The outward shift of the neighbours and maximum shift of a host atom of point defects in crystals that contain sulfur

The following data cover 11 point defects in crystals that contain sulfur. Their outward shift of the neighbours and maximum shift of a host atom were calculated with MACE-MPA-0, using MACE 0.3.16.

```
crystal     crystal structure                                                                              defect  mean outward shift of neighbours (Å)  max. shift of a host atom (Å)
Ga2Cu2SeS3                 C2                                                 Cu-on-Ga antisite, cell of 32 atoms                                -0.038                          0.092
Al2CuS4                     –                            Cu-on-Al antisite (4-fold site), sheet, cell of 28 atoms                                -0.001                          0.097
NiH2SO5                  C2/c                                                         H vacancy, cell of 35 atoms                                 0.090                          0.106
Al2CS                    R-3m                                                  S-on-Al antisite, cell of 28 atoms                                -0.113                          0.117
Mg2ZnCdS4                 R3m                                          Mg vacancy (site 2 of 2), cell of 31 atoms                                -0.033                          0.129
PtS2                        –                                                 Pt vacancy, sheet, cell of 35 atoms                                 0.140                          0.143
NaS                  P6_3/mmc  Na vacancy (site 2 of 2), +1% biaxial strain in the (0001) plane, cell of 31 atoms                                -0.010                          0.154
MgZn5Te2S4               P3m1                                          Zn vacancy (site 5 of 5), cell of 35 atoms                                 0.069                          0.176
HfSeS                       –                          Hf vacancy (next to 4 S and 2 Se), sheet, cell of 35 atoms                                 0.134                          0.230
RbTmS2                   R-3m                                                        Tm vacancy, cell of 27 atoms                                 0.274                          0.288
Sn4Se7S                     –                                   Se vacancy (site 7 of 7), sheet, cell of 35 atoms                                 0.260                          0.303
```

- There is a general tendency for a larger maximum shift of a host atom to be accompanied by a larger outward shift of the neighbours.
- The tendency does not hold for the Na vacancy in NaS and the H vacancy in NiH2SO5. Here the crystal with the larger maximum shift of a host atom, the Na vacancy in NaS (0.154 Å against 0.106 Å), has the smaller outward shift of the neighbours (-0.010 Å against 0.090 Å).
- The outward shift of the neighbours ranges from -0.113 Å for the S-on-Al antisite in Al2CS to 0.274 Å for the Tm vacancy in RbTmS2.